# Effective electron mass, minimum direct gap, density and volume per atom of crystals that contain oxygen, calculated values

For 13 crystals that contain oxygen, the effective electron mass, minimum direct gap, density and volume per atom listed here were obtained from calculations with r2SCAN, carried out in the unnamed code.

```
crystal               electron mass (mₑ)  minimum direct gap (eV)  density (g/cm³)  volume per atom (Å³)
ScGaP2O8 (P-4)                       0.7                      5.7              2.5                 16.99
YAlO3 (R32)                          0.6                      4.9              4.8                 11.37
BaZr2PbO6 (Cm)                       0.7                      4.3              7.0                 14.78
BaSrZr2O6 (Imm2)                     0.7                      4.1              5.8                 14.40
ScInSiGeO7 (P1)                      0.5                      4.0              4.6                 12.23
GeSO3 (P2_1/m)                       0.9                      3.9              3.2                 15.93
Li2Ta2PbO7 (I4/mmm)                  0.5                      3.4              8.1                 11.88
Mg3ZnGe2O8 (R-3m)                    0.3                      3.2              4.8                 10.10
SrNb6O16 (Amm2)                      0.6                      2.9              5.0                 12.91
Be3HgO4 (I-42m)                      0.3                      2.3              6.7                  8.98
Zn4AlInO7 (P6_3/mmc)                 0.3                      1.8              5.7                 11.49
MoTeO6 (Cmmm)                        0.4                      1.4              4.6                 14.57
ScSiO (R-3m)                         0.8                      1.1              3.4                 14.66
```

A tendency is apparent: the volume per atom is mostly larger in those crystals where the effective electron mass is larger. Compare YAlO3 and MoTeO6: the effective electron mass is larger for YAlO3 (0.6 mₑ against 0.4 mₑ), whereas the volume per atom of YAlO3 is smaller (11.37 Å³ against 14.57 Å³). This does not follow the tendency. An additional case of this kind is given by ScSiO and ScGaP2O8, for which the larger effective electron mass belongs to ScSiO (0.8 mₑ, compared with 0.7 mₑ for ScGaP2O8), whereas the volume per atom of ScSiO is smaller (14.66 Å³, compared with 16.99 Å³).

These calculations leave open whether every crystal listed can be synthesised. Several of them exist only on paper.